**Computed mean nearest-neighbour distance and longitudinal speed of sound for a set of crystals that contain calcium**

The table below lists the mean nearest-neighbour distance and longitudinal speed of sound of 14 crystals that contain calcium. All values were calculated with SevenNet-l3i5+D3(BJ) using SevenNet.

| crystal | structure | mean nearest-neighbour distance (Å) | longitudinal speed of sound (km/s) |
|---|---|---|---|
| Ca4PdS6 | R-3c | 2.570 | 5.180 |
| Ca4HfSn3O12 | P-1 | 2.129 | 6.748 |
| Ca8Bi3AsO2 | Amm2 | 2.640 | 3.739 |
| BaCaHf2O6 | P4/mmm | 2.221 | 6.221 |
| CaMg2N2 | P-3m1 | 2.207 | 8.474 |
| Sr2Ca2BiSbO | I4mm | 2.770 | 3.815 |
| Ca4BiAsO | Cmcm | 2.627 | 4.127 |
| Ca2TiSiO6 | P4/mmm | 1.966 | 9.614 |
| Ca8BiAs3O2 | Amm2 | 2.591 | 4.826 |
| CaMg4O5 | Immm | 2.112 | 8.806 |
| Ca2TaAlO6 | P4/mmm | 2.039 | 7.615 |
| SrCaHf2O6 | Imm2 | 2.140 | 6.175 |
| Ca4Al6SO12 | I-43m | 1.893 | 7.307 |
| NaCaBO3 | C2/c | 1.733 | 6.153 |

There is a tendency in the table for the longitudinal speed of sound to be lower where the mean nearest-neighbour distance is larger. We should not read too much into this tendency. For CaMg2N2 the mean nearest-neighbour distance is 2.207 Å and for NaCaBO3 it is 1.733 Å, so CaMg2N2 has the larger mean nearest-neighbour distance. Its longitudinal speed of sound, however, is higher, at 8.474 km/s against 6.153 km/s. Among the crystals, 4 contain bismuth. Their mean longitudinal speed of sound is 4.127 km/s, against 7.229 km/s for the other crystals. CaMg4O5 and SrCaHf2O6 have nearly the same mean nearest-neighbour distance (2.112 Å and 2.140 Å), but clearly different longitudinal speeds of sound: 8.806 km/s and 6.175 km/s. Among the crystals in the table, Ca2TiSiO6 has the highest longitudinal speed of sound (9.614 km/s), and Ca8Bi3AsO2 has the lowest longitudinal speed of sound (3.739 km/s).